Below are 9 crystals with the diamond structure. Their lattice parameter a and density were computed at the BLYP level with VASP.

```
crystal  a (Å)  density (g/cm³)
Al       6.159             1.53
B        4.088             2.10
V        5.420             4.25
In       6.982             4.48
Ge       5.895             4.71
Pd       5.926             6.79
Ru       5.545             7.88
Au       6.318            10.37
Ir       5.668            14.02
```

Does the density follow the lattice parameter a? For these crystals, no clear pattern emerges. The lattice parameter a ranges from 4.088 Å for B to 6.982 Å for In. So In has the largest value, and B has the smallest.